Here are 8 crystals of space group R3m that contain carbon with their c-axis Drude plasma energy, longitudinal speed of sound and basal-plane product of resistivity and mean free path, calculated with PBEsol using the unnamed plane-wave code.

<table>
<tr><th>crystal</th><th>c-axis Drude plasma energy (eV)</th><th>longitudinal speed of sound (km/s)</th><th>basal-plane product of resistivity and mean free path (×10⁻¹⁶ Ω m²)</th></tr>
<tr><td>TaGeC2</td><td>4.57</td><td>5.8</td><td>18.8</td></tr>
<tr><td>TaVWC2</td><td>6.48</td><td>6.3</td><td>8.9</td></tr>
<tr><td>WSiC2</td><td>2.92</td><td>6.7</td><td>13.2</td></tr>
<tr><td>TiVC</td><td>4.57</td><td>6.8</td><td>9.4</td></tr>
<tr><td>MoGeC2</td><td>2.02</td><td>6.9</td><td>15.2</td></tr>
<tr><td>NbVPC</td><td>3.35</td><td>7.7</td><td>9.3</td></tr>
<tr><td>MoSiC2</td><td>2.34</td><td>8.1</td><td>14.9</td></tr>
<tr><td>TiAlCN</td><td>1.89</td><td>10.2</td><td>76.3</td></tr>
</table>

There is a tendency for a higher longitudinal speed of sound to come with a lower c-axis Drude plasma energy. Compare TaVWC2 with TaGeC2. The longitudinal speed of sound of TaVWC2 is higher (6.3 km/s against 5.8 km/s), and still its c-axis Drude plasma energy of 6.48 eV is higher than that of TaGeC2, which is 4.57 eV.